Crystals of two elements: density, Poisson's ratio and volume per atom

The table covers 12 crystals of two elements. Their density, Poisson's ratio and volume per atom were not measured but calculated, using Tersoff as implemented in LAMMPS.

| crystal | structure | density (g/cm³) | Poisson's ratio | volume per atom (Å³) |
|---|---|---|---|---|
| Si7Ge5 | Cm | 3.678 | 0.240 | 21.1 |
| Si11Ge | C2 | 2.610 | 0.268 | 20.2 |
| Si7Ge3 | R3m | 3.314 | 0.252 | 20.8 |
| Si7Ge | P-43m | 2.748 | 0.264 | 20.3 |
| Si3Ge | P-4m2 | 3.155 | 0.253 | 20.6 |
| Si11Ge | Cm | 2.610 | 0.268 | 20.2 |
| ZnO | zinc blende | 5.730 | 0.354 | 11.8 |
| Si11Ge | Pmm2 | 2.610 | 0.268 | 20.2 |
| ZnO | wurtzite | 5.730 | 0.353 | 11.8 |
| SiGe | Pm | 3.931 | 0.233 | 21.3 |
| SiGe | Pmm2 | 3.930 | 0.234 | 21.3 |
| Si3Ge5 | Amm2 | 4.038 | 0.266 | 23.0 |

The Poisson's ratio ranged from 0.233 for SiGe (Pm) to 0.354 for ZnO (zinc blende). A larger volume per atom tended to go with a lower Poisson's ratio in this table. Si3Ge5 and Si7Ge5 did not fit this. The volume per atom of Si3Ge5 was larger (23.0 Å³ against 21.1 Å³), but its Poisson's ratio, 0.266, was higher than the 0.240 of Si7Ge5.